This table lists the distance to the site's neighbours, change in volume per atom and density of states near the Fermi level of 10 point defects in crystals that contain carbon. We calculate all values with PBE in GPAW 26.7.0.

| crystal | crystal structure | defect | mean distance to neighbours (Å) | change in volume (%) | DOS within 0.4 eV of the Fermi level (states/eV per atom) |
|---|---|---|---|---|---|
| TiTaSi2C4 | P3m1 | 12.5% P | 1.8595 | -0.5 | 0.299 |
| V4AlC3 | P6_3/mmc | 5.56% B | 2.1292 | 0.3 | 0.422 |
| Ti2GeC | P6_3/mmc | Mo-doped, cell of 32 atoms | 2.1336 | -0.4 | 0.443 |
| Si4GeC3 | P-43m | 6.25% Al | 2.1472 | 0.6 | 0.192 |
| TiC | rock salt | Hf-doped, cell of 32 atoms | 2.2301 | 1.7 | 0.158 |
| TiTaWC3 | I4mm | Zr-doped, cell of 30 atoms | 2.2532 | 0.9 | 0.345 |
| Mo3PC2 | R32 | B-doped, cell of 24 atoms | 2.3152 | 0.5 | 0.274 |
| ZrTa5C6 | P-3m1 | 20% Sc | 2.3227 | 1.5 | 0.267 |
| Nb2C | CdI2 type | 25% S | 2.3377 | 5.6 | 0.529 |
| Nb2AlC | P6_3/mmc | Cd-doped, −0.75% biaxial strain in the (0001) plane, cell of 32 atoms | 3.0152 | 0.8 | 0.387 |

Hf-doped TiC shows the lowest density of states near the Fermi level (0.158 states/eV per atom), while Nb2C with 25% S shows the highest (0.529 states/eV per atom). The change in volume per atom varies without any clear dependence on the density of states near the Fermi level.